**Results for point defects in crystals that contain antimony: substitution energy and distance to the site's neighbours**

This section reports calculated values of the substitution energy and distance to the site's neighbours for 9 point defects in crystals that contain antimony. All calculations were carried out in UPET 0.3.1 at the PET-MAD-S 1.6 level.

| crystal | crystal structure | defect | substitution energy (eV) | mean distance to neighbours (Å) |
|---|---|---|---|---|
| GeSb2Te3Se | – | Cl-doped, sheet, cell of 28 atoms | -0.9 | 3.0571 |
| CuSn2Sb3 | Cc | Ga-doped, cell of 36 atoms | -0.4 | 2.6907 |
| Nb6BiSb | Pm-3 | Si-doped, cell of 32 atoms | -0.1 | 2.8859 |
| In3Sb2P | P3m1 | Mg-doped, cell of 24 atoms | -0.1 | 2.6765 |
| Al3Sb2P | Imm2 | As-doped, cell of 30 atoms | 0.1 | 2.4930 |
| Ga4In2Sb3P3 | Pmm2 | Zn-doped, cell of 24 atoms | 0.3 | 2.5654 |
| Al3Ga2SbAs4 | R3m | Zn-doped, cell of 40 atoms | 0.7 | 2.4562 |
| In4SbAs2P | P3m1 | Sn-doped, cell of 32 atoms | 1.2 | 2.7353 |
| GaSb | zinc blende | Te-doped, cell of 32 atoms | 2.5 | 2.9886 |

For the crystals considered here, the substitution energy and the distance to the site's neighbours vary largely independently of each other. The substitution energy ranges from -0.9 eV for Cl-doped GeSb2Te3Se to 2.5 eV for Te-doped GaSb.

All defects considered are neutral. Their energies refer to atoms exchanged with the pure elements.